**Volume per atom, band gap and effective electron mass across crystals that contain magnesium**

For 17 crystals that contain magnesium, volume per atom, band gap and effective electron mass were calculated with r2SCAN using GPAW. The results are tabulated below.

```
crystal              structure  volume per atom (Å³)  band gap (eV)  electron mass (mₑ)
Mg2Ge             antifluorite                 21.58           0.42                 0.2
MgGeAs2                  I-42d                 24.68           1.23                 0.1
MgCdB4H16                 Cmm2                  8.90           5.08                 0.6
MgCdC2S6                   R-3                 19.24           1.13                 0.5
NaMgF3        cubic perovskite                 11.77           7.06                 0.6
MgGeN2                    R-3m                  9.42           3.02                 0.4
MgB2H8                  P4_2nm                  8.47           5.84                 0.6
Mg4SiGeO8                 P3m1                 10.77           4.82                 0.4
Mg5HgTe3S3                P3m1                 28.52           0.80                 0.2
MgGeO2                    R-3m                 11.30           1.24                 0.5
MgZnCd4S6                 P3m1                 23.88           1.88                 0.2
Ba2MgWO6                 Fm-3m                 13.43           3.33                 1.2
Mg3CdTe2Se2               Pmmm                 24.08           0.64                 0.2
Ca3MgSe4                 Pm-3m                 24.97           1.86                 0.2
Mg2Cd2Te2SeS              Pmm2                 29.74           1.64                 0.2
Cs3MgBr5                I4/mcm                 40.49           4.57                 0.4
Mg3ZnSe4                P4/mmm                 20.11           0.80                 0.3
```

Of the crystals listed, Cs3MgBr5 has the largest volume per atom (40.49 Å³) and MgB2H8 the smallest volume per atom (8.47 Å³). Where the volume per atom is larger, the effective electron mass is mostly smaller. One exception is Cs3MgBr5 compared with Mg2Ge: its volume per atom is larger (40.49 Å³ against 21.58 Å³), but its effective electron mass is larger (0.4 mₑ against 0.2 mₑ). Separating the 3 crystals that contain tellurium gives a mean volume per atom of 27.45 Å³ for them and 17.79 Å³ for the rest.